**A table of band gap, effective hole mass and density for crystals of space group Cm that contain selenium**

Calculated band gap, effective hole mass and density are given for 8 crystals of space group Cm that contain selenium, using PBEsol as implemented in VASP 6.6.1.

```
crystal       band gap (eV)  hole mass (mₑ)  density (g/cm³)
ZnCd5Te3Se3            0.33            0.14             5.74
ZnIn2Te3Se             0.55            0.17             5.71
Cd3Se2S                0.62            0.23             5.39
Cs3Bi7Se12             0.55            0.32             6.52
Mg5Zn3TeSeS6           1.29            0.47             3.27
Hg2PbTe2Se             0.41            0.52             8.04
Mg3PbTe2Se2            1.60            0.67             4.67
ZrSnPb2Se6             0.61            0.82             5.82
```

- Across the set, band gap spans 0.33 eV (ZnCd5Te3Se3) to 1.60 eV (Mg3PbTe2Se2).
- Where the density is higher, the band gap is usually smaller.
- This does not hold for Cs3Bi7Se12 and ZnCd5Te3Se3: Cs3Bi7Se12 has the higher density (6.52 g/cm³ against 5.74 g/cm³), but its band gap is larger (0.55 eV against 0.33 eV).

With PBEsol, calculated band gaps tend to fall below measured values.